# Band gaps computed for crystals of space group I-4

For 10 crystals of space group I-4 I have put together the band gaps below. None of these numbers are measured. They come from LDA calculations run in GPAW 26.7.0. The crystal structures themselves had been relaxed beforehand with a different method, r2SCAN. The mean atomic mass is not a result of the calculations. It follows directly from the formula.

```
crystal     band gap (eV)  mean atomic mass (u)
InAsS4                1.8                 53.00
AlAsS4                1.5                 38.36
GaAsS4                1.6                 45.48
ZrGe5Pb4              0.2                128.32
In2HgTe4              0.4                134.38
In2CuAuTe4            0.0                125.07
BaSrZrSnO6            4.0                 53.09
CuAg2PSe4             0.1                 78.27
InCu2BTe4             0.6                 95.39
In2HgSe4              0.5                106.59
```

On the whole, the band gap goes down as the mean atomic mass goes up: where the mean atomic mass is higher, the band gap is mostly smaller. An example that does not fit is BaSrZrSnO6, whose mean atomic mass of 53.09 u is higher than the 38.36 u of AlAsS4, while its band gap, at 4.0 eV, is larger than the 1.5 eV of AlAsS4.